The mean nearest-neighbour distance and maximum atomic spin moment of 6 crystals that contain hafnium are tabulated below. I obtained them from calculations with PBE, carried out in CP2K. Mean atomic masses are taken from the formulas, not from the calculations.

```
crystal,structure,mean nearest-neighbour distance (Å),mean atomic mass (u),max. spin moment of an atom (μB)
BaHfFe2O6,R3,2.0391,52.35,4.0
HfMoSe4,P4/mmm,2.7710,98.39,2.3
Hf3Fe3GePb2,P-6,2.6198,132.23,2.2
HfVS4,R-3m,2.5599,59.61,2.2
Hf3VCN3,Amm2,2.2071,80.06,1.3
HfTi2VO8,Pm,1.8440,37.76,1.0
```

In general, a larger mean nearest-neighbour distance goes with a higher mean atomic mass in this set, with some exceptions. An example against the trend: HfMoSe4 has a larger mean nearest-neighbour distance than Hf3Fe3GePb2, 2.7710 Å compared with 2.6198 Å, and still a lower mean atomic mass, 98.39 u compared with 132.23 u. HfMoSe4 has the largest mean nearest-neighbour distance in the table, at 2.7710 Å, and HfTi2VO8 the smallest mean nearest-neighbour distance, at 1.8440 Å.